We calculated the volume per atom and density of 9 elemental crystals with revPBE, running the unnamed code, and the values are set out in the table below. With revPBE, volumes usually came out slightly larger than measured ones, which made the densities slightly too low.

| crystal | structure | volume per atom (Å³) | density (g/cm³) |
|---|---|---|---|
| Zr | diamond | 31.98 | 4.7 |
| Sn | Immm | 28.65 | 6.9 |
| Zr | hcp | 23.80 | 6.4 |
| Zr | bcc | 23.35 | 6.5 |
| Li | bcc | 21.11 | 0.5 |
| Ag | hcp | 18.50 | 9.7 |
| W | bcc | 16.29 | 18.7 |
| Pd | hcp | 15.73 | 11.2 |
| Mn | hcp | 10.88 | 8.4 |

The highest density in the table was that of W, 18.7 g/cm³, and the lowest was that of Li, 0.5 g/cm³. As a tendency, the density decreased across the table as the volume per atom increased.

One exception was Sn: its volume per atom was larger than that of Li (28.65 Å³ against 21.11 Å³), yet its density, 6.9 g/cm³, was higher than the 0.5 g/cm³ of Li. Density is the mean atomic mass divided by the volume per atom. For Sn the volume per atom was the larger, but the mean atomic mass was 118.71 u against 6.94 u for Li, and this heavier mass made Sn the denser of the two. The comparison of W with Mn gave one more exception. In spite of the larger volume per atom of W, 16.29 Å³ compared with 10.88 Å³, its density of 18.7 g/cm³ was higher than the 8.4 g/cm³ of Mn. The higher density of W came from its heavier atoms. Their mean mass of 183.84 u exceeded the 54.94 u of Mn by enough to outweigh the larger volume per atom of W, as density is the mean atomic mass divided by that volume.